The table lists the ionisation energy, electron affinity, mean nearest-neighbour distance and surface energy of 10 films with (110) faces, calculated with PBEsol in VASP.

| crystal | crystal structure | film | ionisation energy (eV) | electron affinity (eV) | mean nearest-neighbour distance (Å) | surface energy (J/m²) |
|---|---|---|---|---|---|---|
| Mg4ZnO5(110) | I4/mmm | 8.5 Å | 4.850 | 2.3 | 2.10 | 0.96 |
| NbN(110) | I4_1md | 6.1 Å | 2.974 | 2.9 | 2.12 | 3.10 |
| Li3Sb(110) | Fm-3m | 9.2 Å | 3.787 | 2.9 | 2.70 | 0.60 |
| Mg2SeS(110) | P4/mmm | 10.6 Å | 5.521 | 3.1 | 2.59 | 0.40 |
| GaCuSe2(110) | I-42d | 7.9 Å | 5.161 | 4.0 | 2.35 | 0.43 |
| TiNiSi(110) | half-Heusler | 9.8 Å | 4.164 | 4.1 | 2.33 | 2.61 |
| BSb(110) | zinc blende | 9.2 Å | 4.713 | 4.7 | 2.23 | 1.41 |
| K2PtCl6(110) | Fm-3m | 13.7 Å | 6.907 | 5.2 | 2.53 | 0.11 |
| ZnO(110) | rock salt | 12.1 Å | 5.194 | 5.2 | 2.07 | 1.62 |
| CdO(110) | zinc blende | 10.8 Å | 5.808 | 5.4 | 2.15 | 0.81 |

Crystals with a higher ionisation energy mostly have a lower surface energy. Compare ZnO(110) with Li3Sb(110): the ionisation energy is 5.194 eV against 3.787 eV, while the surface energy is 1.62 J/m² against 0.60 J/m², so ZnO(110) has the higher surface energy despite the higher ionisation energy. The comparison of CdO(110) with GaCuSe2(110) gives one more exception. Although CdO(110) has the higher ionisation energy (5.808 eV against 5.161 eV), its surface energy is higher than that of GaCuSe2(110) (0.81 J/m² against 0.43 J/m²). Of all entries, K2PtCl6(110) reaches the highest ionisation energy (6.907 eV) and NbN(110) the lowest (2.974 eV).